**The band gaps of crystals of three elements**

Here are 10 crystals of three elements with their band gaps. None of these numbers were measured. They come from HSE06@PBE calculations run in GPAW. These calculations start from structures that were already relaxed with r2SCAN+D3(BJ). The mean atomic mass is bookkeeping. It follows from the formula of each crystal.

```
crystal            band gap (eV)  mean atomic mass (u)
NbCl3O (P-42_1m)            4.51                  43.1
GaIn3Te4 (Pm)               0.78                 115.6
Sb4Se3S3 (P2_1/m)           1.32                  82.0
WMoTe4 (Cm)                 1.23                 131.7
SiGeS4 (Pbcm)               3.24                  38.2
B2AsN (Amm2)                1.14                  27.6
HfSn3S8 (P-3m1)             1.58                  65.9
BiSbTe3 (Cm)                0.59                 142.7
AlB5N6 (P-62m)              5.24                  13.8
Al4Se3S (Cm)                1.95                  47.1
```

AlB5N6 has the largest band gap in the table, at 5.24 eV. BiSbTe3 has the smallest, at 0.59 eV. Crystals with a higher mean atomic mass mostly have a smaller band gap. The rule is not strict, though. HfSn3S8 and B2AsN go against the trend. The mean atomic mass is 65.9 u for HfSn3S8 and 27.6 u for B2AsN. But the band gap is 1.58 eV for HfSn3S8 and 1.14 eV for B2AsN, so it is larger for HfSn3S8. Split the table in two. The 3 crystals that contain tellurium average 0.87 eV in band gap, the rest 2.71 eV.